The following table contains calculated values of the change in volume per atom and distance to the site's neighbours for 14 point defects in crystals that contain germanium. The calculations were carried out in UPET 0.3.1 with PET-OMat-S.

| crystal | crystal structure | defect | change in volume (%) | mean distance to neighbours (Å) |
|---|---|---|---|---|
| GeSn2Te2Se | P3m1 | Tl-doped, cell of 24 atoms | 1.082 | 3.1615 |
| GeTe | R3m | Bi-doped, cell of 32 atoms | 0.234 | 2.8762 |
| Ge2TeSe | Cm | 12.5% As | -1.704 | 2.8518 |
| SiGeSn | P3m1 | Bi-doped, cell of 24 atoms | 3.259 | 2.8405 |
| Si2GeSn | P3m1 | Bi-doped, cell of 36 atoms | 1.971 | 2.8023 |
| Hf3Ge2 | P4/mbm | As-doped, cell of 30 atoms | -0.067 | 2.7936 |
| W2MoSi4Ge2 | Cm | Sb-doped, cell of 27 atoms | 2.000 | 2.7460 |
| CuAgHgGeTe4 | I-4 | Ga-doped, cell of 32 atoms | -0.302 | 2.6702 |
| Si2Ge3Sn | P3m1 | In-doped, cell of 24 atoms | -0.367 | 2.6050 |
| Ni2Ge | P6_3/mmc | As-doped, cell of 36 atoms | 0.271 | 2.5409 |
| GeSnO4 | Cmmm | N-doped, cell of 24 atoms | 0.822 | 2.0389 |
| SiGeSnN4 | P2_1/m | Sb-doped, cell of 28 atoms | 0.115 | 2.0118 |
| Si3Ge3N8 | P-6 | 11.1% Sb | 1.660 | 1.9699 |
| SiGe5N8 | R-3m | Al-doped, cell of 28 atoms | 0.277 | 1.9151 |

No clear relation between the change in volume per atom and the distance to the site's neighbours is seen in this table. The smallest distance to the site's neighbours is obtained for Al-doped SiGe5N8, with 1.9151 Å, and the largest for Tl-doped GeSn2Te2Se, with 3.1615 Å.